Calculated values: elastic constant C33 and mean nearest-neighbour distance of crystals that contain arsenic

Calculations with PET-OMat-S, performed in UPET, provide the elastic constant C33 and mean nearest-neighbour distance of the 12 crystals that contain arsenic shown below. Values of the mean atomic mass come from the chemical formula alone and are not outputs of the calculations.

| crystal | mean atomic mass (u) | C33 (GPa) | mean nearest-neighbour distance (Å) |
|---|---|---|---|
| In2SbAs (P3m1) | 106.58 | 88.8 | 2.7372 |
| AlPbAsSe (P4/mmm) | 97.02 | 122.0 | 2.8578 |
| Cu2Ru2SbAs (P4mm) | 87.65 | 223.0 | 2.5029 |
| Fe2CuAuAs2 (P-4m2) | 87.01 | 176.3 | 2.5071 |
| In2AsP (P-4m2) | 83.88 | 77.4 | 2.6154 |
| Rb4CuAsBr3 (P-6m2) | 80.01 | 61.9 | 3.1887 |
| CsY2AsC (P4mm) | 79.53 | 32.2 | 2.7336 |
| AlInAs2 (R3m) | 72.91 | 111.2 | 2.5282 |
| GaAlAs2 (R3m) | 61.64 | 130.0 | 2.4846 |
| Al3In2As3P2 (R3m) | 59.73 | 126.9 | 2.4596 |
| KGeAsCl2 (P-6m2) | 51.51 | 51.2 | 2.6992 |
| Li4CuAgAs2 (R3m) | 43.63 | 135.7 | 2.6084 |

Crystals with a larger mean nearest-neighbour distance generally have a lower elastic constant C33. Compared with In2AsP, AlPbAsSe has a larger mean nearest-neighbour distance (2.8578 Å versus 2.6154 Å) but a higher elastic constant C33 (122.0 GPa versus 77.4 GPa), contrary to the general pattern. A similar mean nearest-neighbour distance, 2.5029 Å for Cu2Ru2SbAs and 2.5282 Å for AlInAs2, does not imply a similar elastic constant C33 here, since the values are 223.0 GPa and 111.2 GPa.